For 11 crystals of two elements, we calculated the elastic constant C11, elastic constant C44, shear modulus and Poisson's ratio with MACE-MPA-0 in MACE 0.3.16, and the results are listed in the table.

| crystal | C11 (GPa) | C44 (GPa) | shear modulus (GPa) | Poisson's ratio |
|---|---|---|---|---|
| CoSi2 (fluorite) | 241 | 117.61 | 72.9 | 0.33 |
| CuIr (P4/mmm) | 356 | 110.68 | 65.6 | 0.36 |
| CoCu (I4_1/amd) | 210 | 105.18 | 71.7 | 0.31 |
| GaFe3 (Cu3Au type) | 162 | 96.29 | 46.8 | 0.35 |
| ZrAl3 (Cu3Au type) | 170 | 73.52 | 61.6 | 0.26 |
| SnO2 (Fd-3m) | 110 | 62.67 | 46.3 | 0.23 |
| V7Ru (I4/mmm) | 301 | 53.11 | 66.8 | 0.36 |
| GaP (rock salt) | 205 | 41.41 | 55.5 | 0.25 |
| NiAg9 (P-6m2) | 131 | 23.75 | 29.5 | 0.34 |
| CdSe (zinc blende) | 48 | 18.96 | 12.5 | 0.35 |
| SnSe (rock salt) | 109 | 10.43 | 19.9 | 0.32 |

On the whole, shear modulus and elastic constant C11 move in the same direction here. Crystals with a higher shear modulus mostly show a higher elastic constant C11. A counterexample is CoSi2, which has a higher shear modulus than CuIr (72.9 GPa against 65.6 GPa) and still an elastic constant C11 that is lower (241 GPa against 356 GPa). Of all the crystals listed, CoSi2 has the highest shear modulus (72.9 GPa) and CdSe the lowest (12.5 GPa).